The values of band gap, mean nearest-neighbour distance and formation energy in the table come from AM05 calculations in SIESTA on 10 crystals of four elements.

| crystal | structure | band gap (eV) | mean nearest-neighbour distance (Å) | formation energy (eV/atom) |
|---|---|---|---|---|
| NaLiLu2O4 | I-4m2 | 3.99 | 2.233 | -2.9080 |
| Sr2NbBiO6 | Amm2 | 3.28 | 2.039 | -2.4255 |
| LaMg2NbO6 | C2/m | 2.92 | 2.022 | -2.7732 |
| Li2VBiO6 | R3 | 0.93 | 1.944 | -1.7225 |
| AlGaSbAs | P3m1 | 0.37 | 2.525 | -0.2309 |
| RbAu3PI | P3m1 | 0.24 | 2.622 | -0.1954 |
| AlGa7Sb4As4 | Pm | 0.00 | 2.536 | -0.2183 |
| TiNbSiGe | Pmm2 | 0.00 | 2.614 | -0.4561 |
| TiAlBi2O6 | Amm2 | 0.00 | 2.005 | -2.0805 |
| Zr8SiCN6 | C2/m | 0.00 | 2.298 | -1.5109 |

At 2.622 Å, the mean nearest-neighbour distance of RbAu3PI exceeds that of every other crystal here, and at 1.944 Å, the mean nearest-neighbour distance of Li2VBiO6 falls below all the rest. Where the mean nearest-neighbour distance is larger, the formation energy is usually higher too. NaLiLu2O4 and Li2VBiO6 run against this tendency: NaLiLu2O4 has the larger mean nearest-neighbour distance of the two (2.233 Å against 1.944 Å), yet its formation energy, -2.9080 eV/atom, is lower than that of Li2VBiO6, -1.7225 eV/atom. Calculations of this kind do not show whether all of these crystals can be made, and some of them exist only on paper.